Calculated Young's modulus, mean nearest-neighbour distance, minimum optical phonon frequency and bulk modulus of crystals of space group Fm-3m

For each of 8 crystals of space group Fm-3m, the Young's modulus, mean nearest-neighbour distance, minimum optical phonon frequency and bulk modulus were calculated using PET-MAD-S 1.6 as implemented in UPET, and the results are collected in the following table.

| crystal | Young's modulus (GPa) | mean nearest-neighbour distance (Å) | min. optical phonon at Γ (cm⁻¹) | bulk modulus (GPa) |
|---|---|---|---|---|
| Li6MgI8 | 31 | 2.97 | 51.06 | 19.11 |
| Rb2KScH6 | 39 | 2.29 | 69.44 | 20.64 |
| Cs2CdPbH6 | 48 | 2.32 | 67.82 | 30.00 |
| Li6MgCl8 | 49 | 2.53 | 111.51 | 30.63 |
| SrGeF6 | 51 | 1.88 | -34.09 | 55.35 |
| Ba2MgWSe6 | 66 | 2.73 | -49.91 | 58.21 |
| BaSrGe6 | 75 | 3.21 | -166.09 | 50.23 |
| InMo3 | 100 | 2.79 | 131.90 | 205.01 |

Across the table, the minimum optical phonon frequency is highest for InMo3 (131.90 cm⁻¹) and lowest for BaSrGe6 (-166.09 cm⁻¹). Within this set, the minimum optical phonon frequency shows no systematic dependence on the mean nearest-neighbour distance. The table follows the usual convention of reporting imaginary phonon frequencies as negative values. A structure with such a frequency is not stable in this form.